Shear modulus, volume per atom and maximum zone-centre phonon frequency without LO shift of crystals that contain lead

Calculated values of the shear modulus, volume per atom and maximum zone-centre phonon frequency without LO shift for 12 crystals that contain lead are summarized below. The calculations used PET-OMat-S as implemented in UPET.

```
crystal     structure  shear modulus (GPa)  volume per atom (Å³)  max. phonon at Γ, no LO shift (cm⁻¹)
SnPb4TeSe4        R3m                20.36                  30.6                                 149.7
KPb2Br5        I4/mcm                 7.33                  33.9                                 143.1
YMgAuPb         F-43m                16.80                  23.7                                 171.4
Fe2Co4GePb     P4/mmm                50.44                  12.9                                 264.1
Pb3Se2S          C2/m                23.81                  29.0                                 193.4
TaFePb2O6        C2/m                51.28                  13.0                                 741.2
YSn2Pb         P4/mmm                16.62                  27.3                                 131.5
Au4SnPbP4        Amm2                25.59                  21.4                                 484.6
TiNbPb2O6      P4/mmm                74.81                  13.3                                 588.6
Si5Sn2Pb         Cmm2                30.14                  26.2                                 411.4
Si5PbN8          R-3m               182.90                   9.6                                 853.3
CdPbP2          I-42d                21.12                  27.9                                 288.6
```

Among these crystals, KPb2Br5 has the largest volume per atom, 33.9 Å³, and Si5PbN8 the smallest, 9.6 Å³. The shear modulus and the volume per atom broadly move in opposite directions: a higher shear modulus usually goes with a smaller volume per atom. Pb3Se2S runs against this trend. Its shear modulus is higher than that of YMgAuPb (23.81 GPa against 16.80 GPa), yet its volume per atom is larger (29.0 Å³ against 23.7 Å³).